**Density and mean nearest-neighbour distance calculated for crystals of four elements**

The following table summarizes the density and mean nearest-neighbour distance of 20 crystals of four elements, as calculated with VASP at the r2SCAN level. The mean atomic mass is included for reference and is derived from the chemical formula rather than from the calculations.

```
crystal	structure	density (g/cm³)	mean nearest-neighbour distance (Å)	mean atomic mass (u)
InAu2SnSb	P3m1	10.167	2.81	150
TaVW2O8	Cmm2	9.161	1.96	61
FeRuBi2O6	R3	8.891	2.08	67
WMoS3O	Amm2	6.648	2.21	65
Sc2AlIn3N6	Amm2	6.469	2.17	45
Sn8Pb2Te5Se5	Cm	6.415	2.93	120
Nb2BiSbS4	P-3m1	6.198	2.57	81
GaSb5As2N4	P31m	5.797	2.18	74
Sn4TeSeS2	C2/m	5.725	2.92	93
BaSrNi2O4	Amm2	5.674	2.07	51
In2CuAgSe4	I-4	5.667	2.50	90
ZrHfAl4C5	R3m	5.561	2.08	40
Ni2PdRu2Si10	R3m	5.469	2.37	47
HfTi2VSi8	Pm	5.288	2.49	46
Nb2SbAsO8	P1	5.242	1.90	43
CuAg2AsS4	I-42m	4.787	2.31	60
Sc2GeSnO7	Cm	4.420	1.88	36
Cs2TeI3Cl3	Fmm2	3.995	3.00	98
Cs3Mg3Br5Cl4	P-1	3.716	2.79	68
Al3B3SbN5	Amm2	3.129	1.65	25
```

The smallest mean nearest-neighbour distance is obtained for Al3B3SbN5, with 1.65 Å, and the largest for Cs2TeI3Cl3, with 3.00 Å. A tendency for the mean atomic mass to be higher in crystals whose mean nearest-neighbour distance is larger can be seen in the table. Contrary to this tendency, HfTi2VSi8 has a larger mean nearest-neighbour distance than FeRuBi2O6 (2.49 Å against 2.08 Å), while its mean atomic mass is lower (46 u against 67 u).